Crystals that contain oxygen: band gap and effective hole mass

The band gap and effective hole mass given here for 6 crystals that contain oxygen are computed values. They come from LDA calculations carried out with VASP 6.6.1. All calculations start from structures that PBEsol had already relaxed.

| crystal | band gap (eV) | hole mass (mₑ) |
|---|---|---|
| KLaZr2O6 (Amm2) | 3.17 | 1.374 |
| Na2GeO3 (Cmc2_1) | 2.94 | 3.275 |
| Ta2ZnO6 (P4_2/mnm) | 2.72 | 1.861 |
| HfSnO4 (P2_1/m) | 2.70 | 1.875 |
| LiNbO3 (R-3c) | 2.51 | 1.769 |
| LuNbO4 (P-4m2) | 1.71 | 1.424 |

Knowing the effective hole mass of a crystal in this table does not help predict its band gap. The band gap of KLaZr2O6 is the largest in this set, at 3.17 eV. At the other end, LuNbO4 has a band gap of 1.71 eV.

With LDA, calculated band gaps tend to come out smaller than measured band gaps.